Each row of the table below is one of 7 single layers. The columns give the mean nearest-neighbour distance and ionisation energy, which we calculated with SCAN in GPAW.

| crystal | mean nearest-neighbour distance (Å) | ionisation energy (eV) |
|---|---|---|
| Bi2Te3 | 3.089 | 5.52 |
| InTe | 2.795 | 5.62 |
| Sb2S3 | 2.710 | 6.05 |
| WTe2 | 2.703 | 4.83 |
| InSe | 2.642 | 6.20 |
| MoSe2 | 2.523 | 5.56 |
| ZnAl2Se4 | 2.390 | 4.93 |

The mean nearest-neighbour distance was largest for Bi2Te3 at 3.089 Å and smallest for ZnAl2Se4 at 2.390 Å. Sorting the crystals by ionisation energy did not put the mean nearest-neighbour distance in any clear order.